This table holds the calculated density of states near the Fermi level and Fermi velocity of 18 crystals of space group I4/mmm. The calculations were done in VASP 6.6.1 at the r2SCAN level. All calculations start from structures relaxed beforehand with PBEsol. No calculation is involved in the mean atomic mass. It is fixed by the formula.

| crystal | mean atomic mass (u) | DOS within 0.2 eV of the Fermi level (states/eV per atom) | mean Fermi velocity (×10⁵ m/s) |
|---|---|---|---|
| TaIn2Ni | 117.3 | 1.225 | 2.18 |
| RbBr3 | 81.3 | 1.197 | 3.05 |
| MnFe2 | 55.5 | 1.163 | 2.87 |
| GaRu3 | 93.2 | 1.104 | 3.71 |
| TaGa2Ni | 94.8 | 1.077 | 2.36 |
| Al2Mo | 50.0 | 0.867 | 3.21 |
| Na3In | 45.9 | 0.516 | 6.04 |
| TiAu2 | 147.3 | 0.451 | 3.15 |
| NbPd3 | 103.0 | 0.442 | 4.83 |
| In3Ag | 113.1 | 0.388 | 13.25 |
| TaW2 | 182.9 | 0.384 | 8.09 |
| MnGaNi2 | 60.5 | 0.377 | 6.27 |
| Al | 27.0 | 0.370 | 15.20 |
| ScCu2 | 57.3 | 0.346 | 5.42 |
| AlHg3 | 157.2 | 0.317 | 12.91 |
| InHg3 | 179.1 | 0.298 | 12.48 |
| GaHg3 | 167.9 | 0.296 | 12.21 |
| MoGe2 | 80.4 | 0.160 | 4.23 |

On the whole, a higher Fermi velocity tends to come with a lower density of states near the Fermi level. This does not hold for In3Ag and MoGe2. The Fermi velocity of In3Ag is higher (13.25 ×10⁵ m/s against 4.23 ×10⁵ m/s), but its density of states near the Fermi level of 0.388 states/eV per atom is higher than the 0.160 states/eV per atom of MoGe2. Al and GaHg3 form a further exception: Al has the higher Fermi velocity of the two (15.20 ×10⁵ m/s against 12.21 ×10⁵ m/s), but its density of states near the Fermi level is higher than that of GaHg3 (0.370 states/eV per atom against 0.296 states/eV per atom). Stepping down the group in AlHg3 12.91 ×10⁵ m/s, GaHg3 12.21 ×10⁵ m/s, InHg3 12.48 ×10⁵ m/s, the Fermi velocity goes up at some steps and down at others. Among the entries, 3 crystals contain mercury. Their Fermi velocity averages 12.53 ×10⁵ m/s, and that of the other crystals 5.59 ×10⁵ m/s. The Fermi velocity is highest for Al (15.20 ×10⁵ m/s) and lowest for TaIn2Ni (2.18 ×10⁵ m/s).